The minimum optical phonon frequency and static permittivity of 11 crystals of two elements were calculated with PBEsol, using VASP, and are collected in the table.

| crystal | min. optical phonon at Γ (cm⁻¹) | static relative permittivity |
|---|---|---|
| SiC3 (P3m1) | 318 | 8.85 |
| AlH3 (R-3c) | 287 | 12.55 |
| GeN2 (Pa-3) | 216 | 15.78 |
| Y2O3 (P-3m1) | 140 | 19.26 |
| Lu2O3 (P6/mmm) | 102 | 10.21 |
| SnO2 (P3_121) | 96 | 8.48 |
| ZrO2 (C2/m) | 95 | 15.15 |
| GeO2 (P4_32_12) | 71 | 5.70 |
| KS (P6_3/mmc) | 57 | 6.81 |
| MgSe (P4_2/mnm) | 23 | 6.99 |
| PbF3 (Fm-3m) | −34 | 8.18 |

Y2O3 has the highest static permittivity in the table (19.26) and GeO2 the lowest (5.70). The static permittivity and the minimum optical phonon frequency tend to rise together. The tendency does not hold for Y2O3 and SiC3. Although Y2O3 has the higher static permittivity of the two (19.26, 8.85), its minimum optical phonon frequency of 140 cm⁻¹ is lower than the 318 cm⁻¹ of SiC3. Where a phonon frequency is listed as negative, the frequency is in fact imaginary. It follows that the structure cannot be stable in this form.